We calculate the change in volume per atom and density of states near the Fermi level of 18 point defects in crystals that contain cobalt with PBE, using the unnamed code, and collect the values in the table below.

| crystal | crystal structure | defect | change in volume (%) | DOS within 0.4 eV of the Fermi level (states/eV per atom) |
|---|---|---|---|---|
| FeCo6Pt7 | P4/mmm | 14.3% Pb | 5.051 | 1.2 |
| Co2NiRh | Pmm2 | 25% Ru | 3.435 | 1.3 |
| YGa5Co | P4/mmm | Pd-doped, cell of 28 atoms | 2.188 | 0.4 |
| ZrCo6Ge6 | P6/mmm | Pb-doped, cell of 39 atoms | 2.170 | 0.8 |
| AlGaFeCo | P4mm | Cd-doped, cell of 32 atoms | 1.851 | 0.8 |
| GaCoCuAs | Pmn2_1 | Sn-doped, cell of 32 atoms | 1.619 | 0.4 |
| Al3FeCo4 | Im-3m | Pt-doped, cell of 32 atoms | 1.461 | 0.5 |
| Fe7Co4Ni3 | P4/mmm | 14.3% Mn | 1.284 | 0.9 |
| FeCo3B2 | Fmm2 | Ru-doped, cell of 36 atoms | 1.109 | 0.9 |
| CoNi3Si4 | R3 | Ge-doped, cell of 32 atoms | 0.931 | 0.4 |
| TaCo2 | cubic Laves | Zn-doped, cell of 24 atoms | 0.878 | 1.4 |
| CoPtSi2 | Pmc2_1 | Cu-doped, cell of 32 atoms | 0.752 | 0.3 |
| Fe3CoNi2 | Pmmm | Zn-doped, cell of 36 atoms | 0.467 | 0.9 |
| Fe2CoPd | P4/mmm | 12.5% Cu | 0.216 | 0.8 |
| Fe3CoNiPd | Amm2 | 25% Pt | 0.093 | 0.9 |
| Ti2FeCo | P4/mmm | 12.5% Mn | -0.246 | 0.7 |
| CoBi3 | Pnma | 4.17% In | -0.760 | 0.7 |
| YScCo4B4 | P4/mmm | Hf-doped, cell of 40 atoms | -2.282 | 0.5 |

We find no clear connection between the density of states near the Fermi level and the change in volume per atom of these crystals.